**Point defects in crystals that contain hafnium and their change in volume per atom and distance to the site's neighbours**

The table lists the change in volume per atom and distance to the site's neighbours of 6 point defects in crystals that contain hafnium, calculated with rSCAN in GPAW.

| crystal | crystal structure | defect | change in volume (%) | mean distance to neighbours (Å) |
|---|---|---|---|---|
| HfO2 | P4_2/nmc | 25% V | -1.77 | 1.8206 |
| HfN | rock salt | 25% Li | -4.59 | 2.2262 |
| ZrHfN2 | P-6m2 | 25% C | 2.11 | 2.2756 |
| HfAl2 | cubic Laves | 25% Au | 0.93 | 2.6219 |
| ZrHfTa2Si4 | Pmm2 | 25% Nb, +2% biaxial strain in the (001) plane | -0.25 | 2.8743 |
| HfZn2 | cubic Laves | 25% Ta | -2.44 | 3.0075 |

For these crystals, knowing the distance to the site's neighbours says little about the change in volume per atom.